Here we collect 8 point defects in crystals that contain oxygen and their change in volume per atom, substitution energy, maximum atomic spin moment and distance to the site's neighbours. Every value was calculated with r2SCAN, using VASP 6.6.1.

```
crystal	crystal structure	defect	change in volume (%)	substitution energy (eV)	max. spin moment of an atom (μB)	mean distance to neighbours (Å)
Al2SiO5	Pnma	N-doped, cell of 32 atoms	1.1	5.2	0.6	1.71
Fe3O4	Fd-3m	Co-doped, cell of 28 atoms	0.3	0.6	3.9	1.93
CrO2	P4_2/mnm	Ga-doped, cell of 24 atoms	0.5	1.8	2.2	1.95
Si3GeO8	C2	Al-doped, cell of 24 atoms	3.8	2.7	0.2	1.73
Ba2HfTiO6	Fm-3m	V-doped, cell of 40 atoms	-0.5	2.6	1.0	1.97
Sc2AlGaO6	R3	Sn-doped, cell of 40 atoms	2.2	3.0	0.3	2.19
Y2TaNbO8	C2	Zr-doped, cell of 24 atoms	-2.5	1.9	0.7	2.24
LaNbO4	C2/c	Ba-doped, cell of 24 atoms	3.2	4.9	0.1	2.68
```

There is a rough trend that the substitution energy is lower where the maximum atomic spin moment is larger. N-doped Al2SiO5 and Al-doped Si3GeO8 go the other way. Although the maximum atomic spin moment of N-doped Al2SiO5 (0.6 μB) is larger than that of Al-doped Si3GeO8 (0.2 μB), the substitution energy of N-doped Al2SiO5 (5.2 eV) is higher than that of Al-doped Si3GeO8 (2.7 eV). The highest substitution energy in the table belongs to N-doped Al2SiO5 (5.2 eV), the lowest substitution energy to Co-doped Fe3O4 (0.6 eV).